The band gaps of crystals that contain rubidium

For 13 crystals that contain rubidium, the band gaps were calculated with LDA, using GPAW 26.7.0. The results are collected in the table that follows. Relaxation of the crystal structures preceded these calculations and was carried out with PBE. No calculation was needed for the mean atomic mass, which is fixed by the composition of each crystal.

```json
[
  {"crystal": "RbI (rock salt)", "mean atomic mass (u)": 106.18, "band gap (eV)": 3.32},
  {"crystal": "Rb5H4Cl (I4/mmm)", "mean atomic mass (u)": 46.68, "band gap (eV)": 2.52},
  {"crystal": "CsRbLu2Se4 (P1)", "mean atomic mass (u)": 110.53, "band gap (eV)": 1.74},
  {"crystal": "CsRbSb4S8 (P1)", "mean atomic mass (u)": 68.71, "band gap (eV)": 1.25},
  {"crystal": "RbSb2S4 (P-1)", "mean atomic mass (u)": 65.32, "band gap (eV)": 1.20},
  {"crystal": "Rb2Sn2O3 (R-3m)", "mean atomic mass (u)": 65.19, "band gap (eV)": 1.15},
  {"crystal": "CsRbHgPdI6 (I-4m2)", "mean atomic mass (u)": 128.68, "band gap (eV)": 0.78},
  {"crystal": "RbCdGeAs2 (P-1)", "mean atomic mass (u)": 84.07, "band gap (eV)": 0.57},
  {"crystal": "CsRbSn2I6 (P4/mmm)", "mean atomic mass (u)": 121.72, "band gap (eV)": 0.45},
  {"crystal": "Rb3Bi (P6_3/mmc)", "mean atomic mass (u)": 116.35, "band gap (eV)": 0.00},
  {"crystal": "Rb6AsP (P-6m2)", "mean atomic mass (u)": 77.34, "band gap (eV)": 0.00},
  {"crystal": "RbNa3O2 (P6/mmm)", "mean atomic mass (u)": 31.07, "band gap (eV)": 0.00},
  {"crystal": "RbLaAl2Ge2 (Pmm2)", "mean atomic mass (u)": 70.60, "band gap (eV)": 0.00}
]
```

The band gap does not appear to follow the mean atomic mass in any recognisable way here.